The bulk modulus, formation energy and Young's modulus in this table were calculated for 11 crystals of three elements with PBEsol. The calculations were run in the unnamed plane-wave code.

| crystal | structure | bulk modulus (GPa) | formation energy (eV/atom) | Young's modulus (GPa) |
|---|---|---|---|---|
| MgHgTe2 | P3m1 | 39 | −0.4731 | 32.7 |
| ZrGeO4 | P4/nbm | 234 | −2.6123 | 206.5 |
| BaAl3Cu | I4mm | 62 | −0.2293 | 91.7 |
| TiAlN2 | P4/mmm | 274 | −1.4848 | 477.0 |
| Sc2PC2 | I4/mmm | 154 | −0.5033 | 270.0 |
| Zn3AgPt4 | I4/mmm | 201 | −0.3946 | 185.7 |
| HfV2C3 | P-3m1 | 293 | −0.6113 | 507.1 |
| Al2SiO5 | Cmcm | 222 | −2.9323 | 310.1 |
| TiPtSi | Pnma | 206 | −1.0800 | 270.0 |
| YMnGa | P4/nmm | 86 | −0.3152 | 95.9 |
| Si5GeSn2 | Cmm2 | 73 | 0.1033 | 111.2 |

- Where the Young's modulus is higher, the bulk modulus is mostly higher as well.
- Not every pair follows the pattern. For Sc2PC2 and ZrGeO4, the Young's moduli are 270.0 GPa and 206.5 GPa, so Sc2PC2 has the higher Young's modulus, yet the bulk moduli are 154 GPa and 234 GPa, and the bulk modulus of Sc2PC2 is the lower one.
- HfV2C3 shows the highest bulk modulus in the table (293 GPa), while the lowest belongs to MgHgTe2 (39 GPa).